Calculated effective hole mass and minimum direct gap of crystals that contain rubidium

You'll find 10 crystals that contain rubidium listed below together with their effective hole mass and minimum direct gap, each calculated with r2SCAN using GPAW. For the geometries, I used structures that had been relaxed with PBEsol beforehand.

| crystal | hole mass (mₑ) | minimum direct gap (eV) |
|---|---|---|
| RbAuSe (Cmcm) | 0.8 | 2.414 |
| RbLiSe (P4/nmm) | 0.9 | 3.145 |
| RbAgCl2 (P-3m1) | 1.5 | 3.192 |
| RbTlO (P4/nmm) | 1.1 | 1.215 |
| RbNaO (P4/nmm) | 3.0 | 1.443 |
| Rb2TeI3Cl3 (R3m) | 1.5 | 2.311 |
| CsRbH2 (P4/mmm) | 0.5 | 3.356 |
| Rb2Pt3S4 (Fmmm) | 1.0 | 1.774 |
| RbGeI2Br (Cm) | 0.1 | 0.859 |
| RbAgI2 (P-3m1) | 0.9 | 2.950 |

The effective hole mass does not follow the minimum direct gap in any clear way in this set. RbNaO has the largest effective hole mass in the table, at 3.0 mₑ, and RbGeI2Br the smallest, at 0.1 mₑ.